Below are 6 crystals of space group Cm with their density and minimum optical phonon frequency. The values were calculated with SevenNet-0, using SevenNet 0.13.0.

```
crystal     density (g/cm³)  min. optical phonon at Γ (cm⁻¹)
GeSnSb4Te8              5.7                            -58.4
MgZn2CdSe4              4.7                             43.7
TaNbAs2P2               7.7                             52.5
K3TaNb2O9               5.2                             86.0
Fe2CoNiB2               7.8                            144.3
AlMoB3                  5.0                            179.4
```

In this table the density and the minimum optical phonon frequency show no clear relation. The minimum optical phonon frequency is highest for AlMoB3 (179.4 cm⁻¹) and lowest for GeSnSb4Te8 (-58.4 cm⁻¹).

A negative entry among the phonon frequencies is how the table marks an imaginary frequency, and it means the structure is not stable as given.